### Results for crystals of two elements: transverse speed of sound and shear modulus

Listed below are 10 crystals of two elements together with their transverse speed of sound and shear modulus. Each value is the result of a PBE calculation performed in CP2K 2026.2.

\begin{tabular}{lrrr}
\hline
crystal & structure & transverse speed of sound (km/s) & shear modulus (GPa) \\
\hline
TlI & CsCl type & 0.989 & 6.73 \\
TlI & rock salt & 1.013 & 6.26 \\
WPb2 & P6\_422 & 1.419 & 29.16 \\
MoPb2 & P6\_222 & 1.715 & 36.40 \\
Al3Ir & Pmm2 & 2.325 & 41.90 \\
Al3Ni & Cu3Au type & 2.947 & 35.55 \\
AlNi3 & Cu3Au type & 3.459 & 88.57 \\
YAl2 & cubic Laves & 3.988 & 61.95 \\
ReO3 & ReO3 type & 4.261 & 132.67 \\
Si7Ge & P-43m & 4.810 & 62.15 \\
\hline
\end{tabular}

The highest transverse speed of sound in the table belongs to Si7Ge (4.810 km/s), the lowest to TlI (CsCl type) (0.989 km/s). As a rule, the crystals whose shear modulus is higher are also those whose transverse speed of sound is higher. The tendency is not without exceptions. One departure from the trend concerns TlI (CsCl type) and TlI (rock salt). With a shear modulus of 6.73 GPa, TlI (CsCl type) lies above TlI (rock salt) at 6.26 GPa, but its transverse speed of sound, 0.989 km/s, is lower than that of TlI (rock salt), 1.013 km/s.